Below are the calculated formation energy and mean nearest-neighbour distance of 12 crystals of space group C2/m. All values come from r2SCAN calculations in the unnamed plane-wave code.

| crystal | formation energy (eV/atom) | mean nearest-neighbour distance (Å) |
|---|---|---|
| Sr4VAlO8 | −3.10 | 2.07 |
| Ni2Pt2W | −0.21 | 2.59 |
| Y2Hf2O7 | −3.75 | 2.01 |
| Ge4Sn | 0.03 | 2.49 |
| Sc5GaN6 | −1.83 | 2.21 |
| TiMo2SnSe8 | −0.61 | 2.56 |
| GaInAs2 | −0.08 | 2.71 |
| SiGeSn | 0.08 | 2.47 |
| YSc8Ga2InN12 | −1.58 | 2.21 |
| Ba2YTaO6 | −3.48 | 2.18 |
| AlIn2Cu3O6 | −1.62 | 1.90 |
| In2NiCu | −0.16 | 2.60 |

Crystals with a higher formation energy mostly have a larger mean nearest-neighbour distance as well. SiGeSn does not follow this tendency: its formation energy is higher than that of Ni2Pt2W (0.08 eV/atom compared with −0.21 eV/atom), yet its mean nearest-neighbour distance is smaller (2.47 Å compared with 2.59 Å).

The comparison of AlIn2Cu3O6 with Ba2YTaO6 likewise departs from the trend: with a higher formation energy of −1.62 eV/atom against −3.48 eV/atom, AlIn2Cu3O6 still has a smaller mean nearest-neighbour distance, 1.90 Å compared with 2.18 Å. Among these crystals, the formation energy is highest for SiGeSn, at 0.08 eV/atom, and lowest for Y2Hf2O7, at −3.75 eV/atom.